Listed are 11 crystals that contain selenium together with their band gap and effective hole mass. The values were calculated in GPAW 26.7.0 with WC. Relaxation of the crystal structures had been carried out beforehand with r2SCAN.

```json
[
  {"crystal": "Ga4Te2Se3S", "structure": "Cm", "band gap (eV)": 1.657, "hole mass (mₑ)": 0.429},
  {"crystal": "LiGaSe2", "structure": "Pna2_1", "band gap (eV)": 2.124, "hole mass (mₑ)": 0.526},
  {"crystal": "LiInSe2", "structure": "Pna2_1", "band gap (eV)": 1.598, "hole mass (mₑ)": 0.557},
  {"crystal": "Ca4Te3Se", "structure": "P-4m2", "band gap (eV)": 2.374, "hole mass (mₑ)": 1.407},
  {"crystal": "LiScSe2", "structure": "I4_1/amd", "band gap (eV)": 0.831, "hole mass (mₑ)": 0.368},
  {"crystal": "NaIn2AgSe4", "structure": "I-4", "band gap (eV)": 0.582, "hole mass (mₑ)": 0.269},
  {"crystal": "BiSeCl", "structure": "Pnma", "band gap (eV)": 1.579, "hole mass (mₑ)": 1.424},
  {"crystal": "Cd2Pb2Te3Se", "structure": "P3m1", "band gap (eV)": 1.110, "hole mass (mₑ)": 0.939},
  {"crystal": "Cd4Te3Se", "structure": "Pmm2", "band gap (eV)": 0.410, "hole mass (mₑ)": 0.124},
  {"crystal": "GeSnTeSe", "structure": "R3m", "band gap (eV)": 0.346, "hole mass (mₑ)": 0.208},
  {"crystal": "Mg4Te3Se", "structure": "P-4m2", "band gap (eV)": 2.077, "hole mass (mₑ)": 0.444}
]
```

The effective hole mass and the band gap tend to increase together: where the effective hole mass is larger, the band gap is mostly larger too. The tendency does not hold for BiSeCl and LiGaSe2. With an effective hole mass of 1.424 mₑ, BiSeCl exceeds LiGaSe2 (0.526 mₑ) in this respect, but its band gap of 1.579 eV is smaller than that of LiGaSe2, which is 2.124 eV. Cd2Pb2Te3Se and Ga4Te2Se3S likewise depart from the tendency: Cd2Pb2Te3Se has the larger effective hole mass (0.939 mₑ against 0.429 mₑ), but its band gap of 1.110 eV is smaller than that of Ga4Te2Se3S, which is 1.657 eV. With 2.374 eV, Ca4Te3Se shows the largest band gap of the set, while GeSnTeSe, with 0.346 eV, shows the smallest.